The following table collects the density, mean nearest-neighbour distance and minimum direct gap for 6 crystals that contain silicon. Every entry comes from a calculation with r2SCAN0 in VASP 6.6.1.

\begin{tabular}{lrrrr}
\hline
crystal & structure & density (g/cm³) & mean nearest-neighbour distance (Å) & minimum direct gap (eV) \\
\hline
ZnSiSbAs & I2\_12\_12\_1 & 5.004 & 2.45 & 1.858 \\
Au2HgSiSe4 & I-42m & 7.804 & 2.41 & 0.884 \\
ZnSiSbP & I2\_12\_12\_1 & 4.506 & 2.38 & 1.872 \\
Li2HgSiSe4 & I-42m & 4.915 & 2.38 & 3.247 \\
Cu2HgSiSe4 & I-42m & 6.243 & 2.36 & 1.897 \\
SrSiO3 & cubic perovskite & 5.647 & 1.97 & 7.010 \\
\hline
\end{tabular}

In most rows, the minimum direct gap is smaller when the mean nearest-neighbour distance is larger. This is a tendency rather than a strict rule. A departure from this is found for ZnSiSbAs and Au2HgSiSe4. Although the mean nearest-neighbour distance of ZnSiSbAs is larger (2.45 Å versus 2.41 Å), its minimum direct gap is larger (1.858 eV versus 0.884 eV). Reading down the minimum direct gap column, SrSiO3 has the largest value at 7.010 eV, and Au2HgSiSe4 has the smallest at 0.884 eV.